**Crystals of space group P4mm that contain fluorine: lattice parameter c and formation energy**

Listed: lattice parameter c and formation energy of 9 crystals of space group P4mm that contain fluorine, computed with PBEsol in VASP.

```
crystal,c (Å),formation energy (eV/atom)
Sr2Au2SeSF2,8.96,-1.9195
ZrPbS2F2,7.44,-2.0261
Sr2Cu2SeSF2,8.67,-2.0938
BaSrCu2S2F2,8.76,-2.1168
BaZrS2F2,7.34,-2.4956
SrZrS2F2,6.95,-2.5835
EuZrS2F2,6.88,-2.6514
YbZrS2F2,6.59,-2.7669
Ba2BrClF2,7.29,-3.2791
```

A tendency is seen: as the formation energy rises, the lattice parameter c mostly rises with it. Against this trend, the lattice parameter c of ZrPbS2F2 (7.44 Å) is smaller than that of BaSrCu2S2F2 (8.76 Å), even though the formation energy of ZrPbS2F2 (−2.0261 eV/atom) is higher than that of BaSrCu2S2F2 (−2.1168 eV/atom).

Another exception is given by EuZrS2F2 and Ba2BrClF2. The formation energy of EuZrS2F2 is higher, at −2.6514 eV/atom against −3.2791 eV/atom, but its lattice parameter c of 6.88 Å is smaller than that of Ba2BrClF2, which is 7.29 Å. The mean formation energy is −2.1784 eV/atom for the 4 crystals that contain strontium and −2.6438 eV/atom for all others. Sr2Au2SeSF2 has the highest formation energy in the table, at −1.9195 eV/atom. Ba2BrClF2 has the lowest, at −3.2791 eV/atom.